## Overview of Fermi velocity and density of states near the Fermi level for crystals of three elements

For 9 crystals of three elements we calculated the Fermi velocity and density of states near the Fermi level with LDA (VWN) in FLEUR, and the results are in the table below. These calculations start from structures that had already been relaxed with PBE. The mean atomic mass column is taken from the formula rather than from the calculations.

| crystal | structure | mean atomic mass (u) | mean Fermi velocity (×10⁵ m/s) | DOS within 0.2 eV of the Fermi level (states/eV per atom) |
|---|---|---|---|---|
| AlCu2Ag | F-43m | 65.5 | 12.396 | 0.272 |
| CuInS2 | C2/m | 60.6 | 4.086 | 0.315 |
| MnCo2Ge | Heusler | 61.4 | 4.787 | 0.344 |
| ZrWN2 | R-3m | 75.8 | 6.059 | 0.473 |
| AlNiCu | Imm2 | 49.7 | 6.228 | 0.475 |
| Al2CoRu | P4/mmm | 53.5 | 3.707 | 0.597 |
| VCrP2 | Imm2 | 41.2 | 2.819 | 0.622 |
| Al2CoMo | P4/mmm | 52.2 | 3.811 | 0.637 |
| Co2NiRh | P3m1 | 69.9 | 2.656 | 1.241 |

The Fermi velocity ranges from 2.656 ×10⁵ m/s for Co2NiRh up to 12.396 ×10⁵ m/s for AlCu2Ag. There is a rough trend that the Fermi velocity is lower where the density of states near the Fermi level is higher. The trend breaks for AlNiCu and CuInS2. AlNiCu has a density of states near the Fermi level of 0.475 states/eV per atom and CuInS2 one of 0.315 states/eV per atom, yet the Fermi velocity is 6.228 ×10⁵ m/s for AlNiCu and 4.086 ×10⁵ m/s for CuInS2, so higher for AlNiCu. Crystals that contain copper (3 of them) have a mean Fermi velocity of 7.570 ×10⁵ m/s, compared with 3.973 ×10⁵ m/s for the others.